We calculate the densities of states near the Fermi level of 9 crystals of space group P-3m1 with PBEsol, running GPAW 26.7.0, and collect the results in this table. Before these calculations, we relax all crystal structures with PBE. The mean atomic mass column needs only the formula of each crystal, not a calculation.

```
crystal     DOS within 0.2 eV of the Fermi level (states/eV per atom)  mean atomic mass (u)
GeSn2                                                             0.1                 103.3
Al3Ni2                                                            0.3                  39.7
CrAuTe2                                                           0.4                 126.0
AuSn2Sb                                                           0.5                 139.0
Rb2MnAuCl6                                                        0.5                  63.6
TiCuS2                                                            0.6                  43.9
Cs2BaHfS4                                                         0.8                  88.7
Cs2BaTiS4                                                         0.9                  72.4
Cs2BaZrS4                                                         1.0                  77.8
```

Cs2BaZrS4 has the highest density of states near the Fermi level in the table, at 1.0 states/eV per atom, and GeSn2 has the lowest, at 0.1 states/eV per atom. The mean atomic mass and the density of states near the Fermi level show no clear relation in this table.

The 3 crystals that contain caesium have a mean density of states near the Fermi level of 0.9 states/eV per atom. The others average 0.4 states/eV per atom. The density of states near the Fermi level follows no steady trend as one element moves down its group: Cs2BaTiS4 0.9 states/eV per atom, Cs2BaZrS4 1.0 states/eV per atom, Cs2BaHfS4 0.8 states/eV per atom.